Computed density of states near the Fermi level, degree of spin polarisation near the Fermi level and net spin moment per atom for a set of crystals of space group Cmme

The table lists 7 crystals of space group Cmme with their density of states near the Fermi level, degree of spin polarisation near the Fermi level and net spin moment per atom, calculated with PBEsol in VASP.

| crystal | DOS within 0.2 eV of the Fermi level (states/eV per atom) | degree of spin polarisation (%) | net moment per atom (μB) |
|---|---|---|---|
| CoCu3 | 0.601 | 48.32 | 0.42 |
| MnFe2 | 1.279 | 47.31 | 1.68 |
| MnFe | 1.418 | 44.29 | 1.42 |
| KMnFeAs2 | 0.645 | 44.20 | 0.54 |
| NiCu3 | 0.655 | 27.10 | 0.06 |
| HfCoPtSi2 | 0.519 | 5.43 | 0.02 |
| FeMo | 0.760 | 0.89 | 1.05 |

The net spin moment per atom and the density of states near the Fermi level tend to increase together. CoCu3 and NiCu3 run against this. CoCu3 has the larger net spin moment per atom (0.42 μB against 0.06 μB), but its density of states near the Fermi level, 0.601 states/eV per atom, is lower than the 0.655 states/eV per atom of NiCu3. Averaged over the 3 crystals that contain manganese, the density of states near the Fermi level is 1.114 states/eV per atom. Over the remaining crystals it is 0.634 states/eV per atom.